Crystals that contain cobalt: maximum atomic spin moments

Using PBE in GPAW 26.7.0, maximum atomic spin moments were calculated for 16 crystals that contain cobalt, and the table gives the results. The crystal structures were relaxed beforehand with another method, PBEsol. Only the formula is needed for the mean atomic mass, so this column is not a calculated result.

```
crystal             max. spin moment of an atom (μB)  mean atomic mass (u)
CrCoO4 (Pnma)                                   0.57                 29.15
CoAu3 (Cu3Au type)                              1.76                162.46
Cr2CoRh (Heusler)                               1.95                 66.46
LaYCo4Au4As4 (Pm)                               0.55                110.79
Co3Au (Cu3Au type)                              1.74                 93.44
FeCoNiPt (Cm)                                   2.72                 92.14
FeCoB (Ima2)                                    1.96                 41.86
TaNbCo4 (P-6m2)                                 0.06                 84.93
TiFeCo2 (Heusler)                               2.70                 55.39
TiCoGe (P-62m)                                  0.00                 59.81
Co2Cu (I4/mcm)                                  1.69                 60.47
AlCo3 (Cu3Au type)                              1.31                 50.95
MnCo2Sb (Heusler)                               3.34                 73.64
Mn3Co3Sn2 (P-4m2)                               2.83                 72.38
CoCu (Pmm2)                                     1.60                 61.24
Co2NiRh (P3m1)                                  1.75                 69.87
```

Of the crystals in the table, MnCo2Sb has the largest maximum atomic spin moment, 3.34 μB, and TiCoGe the smallest maximum atomic spin moment, 0.00 μB. In this table the maximum atomic spin moment and the mean atomic mass show no clear relation.

With a maximum atomic spin moment of 1.76 μB and 1.75 μB, CoAu3 and Co2NiRh are close, but their mean atomic mass differs clearly, 162.46 u against 69.87 u. The 3 crystals that contain iron have a mean maximum atomic spin moment of 2.46 μB, the others one of 1.47 μB.